Distance to the site's neighbours and change in volume per atom computed for calcium-doped crystals

Below are the distance to the site's neighbours and change in volume per atom of 11 calcium-doped crystals. The calculations used PBEsol as implemented in the unnamed plane-wave code.

| crystal | crystal structure | defect | mean distance to neighbours (Å) | change in volume (%) |
|---|---|---|---|---|
| BaO | NiAs type | Ca-doped, cell of 36 atoms | 2.521 | -1.700 |
| Lu4Sb3P | Pm-3m | Ca-doped, cell of 32 atoms | 2.985 | 0.955 |
| MgSe | zinc blende | Ca-doped, cell of 54 atoms | 2.762 | 1.065 |
| ZrO2 | P4_2/nmc | Ca-doped, cell of 48 atoms | 2.277 | 1.086 |
| Cu2ZnSnS4 | I-42m | Ca-doped, cell of 32 atoms | 2.619 | 1.135 |
| CdS | zinc blende | Ca-doped, cell of 32 atoms | 2.667 | 1.275 |
| HgTe | zinc blende | Ca-doped, cell of 32 atoms | 3.013 | 1.491 |
| GaSb | zinc blende | Ca-doped, cell of 32 atoms | 2.952 | 2.634 |
| GaP | zinc blende | Ca-doped, cell of 32 atoms | 2.674 | 2.963 |
| Cu2ZnSnSe4 | I-4 | Ca-doped, cell of 40 atoms | 2.776 | 3.276 |
| Co | fcc | Ca-doped, cell of 27 atoms | 2.591 | 3.829 |

In this table the change in volume per atom and the distance to the site's neighbours show no clear relation. Of all entries, Ca-doped HgTe has the largest distance to the site's neighbours (3.013 Å) and Ca-doped ZrO2 the smallest distance to the site's neighbours (2.277 Å).